For 16 crystals that contain molybdenum, the density, mean nearest-neighbour distance, maximum zone-centre phonon frequency without LO shift and minimum optical phonon frequency were calculated with SevenNet-0 using SevenNet, and the results are gathered in the following table.

| crystal | structure | density (g/cm³) | mean nearest-neighbour distance (Å) | max. phonon at Γ, no LO shift (cm⁻¹) | min. optical phonon at Γ (cm⁻¹) |
|---|---|---|---|---|---|
| TiNbRhMo | F-43m | 8.9 | 2.7447 | 138.43 | 76 |
| W5Mo2 | Fmmm | 16.3 | 2.7280 | 163.32 | 28 |
| CoMo15 | Pm-3m | 10.0 | 2.7054 | 199.35 | −67 |
| TaW3Mo3 | Cm | 14.8 | 2.6414 | 176.14 | 56 |
| W2MoSi5Ge | Cm | 8.9 | 2.6176 | 344.33 | 70 |
| W2MoSi6 | Immm | 8.5 | 2.6107 | 347.73 | 77 |
| WMoSi4 | C2/m | 7.9 | 2.6057 | 342.68 | 78 |
| AlPtMo6 | Pm-3 | 10.6 | 2.5595 | 256.08 | 110 |
| Ti2Co5NiMo2 | P4/mmm | 8.4 | 2.5368 | 245.59 | 60 |
| TaWMoP3 | P3m1 | 10.2 | 2.4738 | 383.54 | 82 |
| CrMoSi2 | P2_1 | 6.3 | 2.4612 | 336.34 | 99 |
| TiCo2MoSi2 | Pmn2_1 | 6.8 | 2.3790 | 381.72 | 104 |
| HfMoN2 | P-3m1 | 11.6 | 2.2071 | 656.24 | 66 |
| W2MoN3 | Imm2 | 13.5 | 2.1783 | 505.46 | 64 |
| Ba2CoMoO6 | Fm-3m | 6.3 | 2.1674 | 734.27 | 98 |
| WMoN2 | Cc | 12.3 | 2.1437 | 701.17 | 55 |

The highest maximum zone-centre phonon frequency without LO shift in the table is found for Ba2CoMoO6, namely 734.27 cm⁻¹, and the lowest for TiNbRhMo, namely 138.43 cm⁻¹. Broadly speaking, the maximum zone-centre phonon frequency without LO shift falls as the mean nearest-neighbour distance rises in this set, so that crystals with a larger mean nearest-neighbour distance mostly show a lower maximum zone-centre phonon frequency without LO shift.

The comparison between W2MoSi5Ge and Ti2Co5NiMo2 does not fit this picture. The mean nearest-neighbour distance of W2MoSi5Ge is 2.6176 Å, larger than the 2.5368 Å of Ti2Co5NiMo2, but the maximum zone-centre phonon frequency without LO shift of W2MoSi5Ge is higher, at 344.33 cm⁻¹ compared with 245.59 cm⁻¹. Taken as a group, the 3 crystals that contain nitrogen show a mean maximum zone-centre phonon frequency without LO shift of 620.96 cm⁻¹, compared with 311.50 cm⁻¹ for the others. The phonon frequencies listed in the table follow the usual convention, by which an imaginary frequency is given as a negative number, and the presence of such a mode means that the structure is unstable in this form.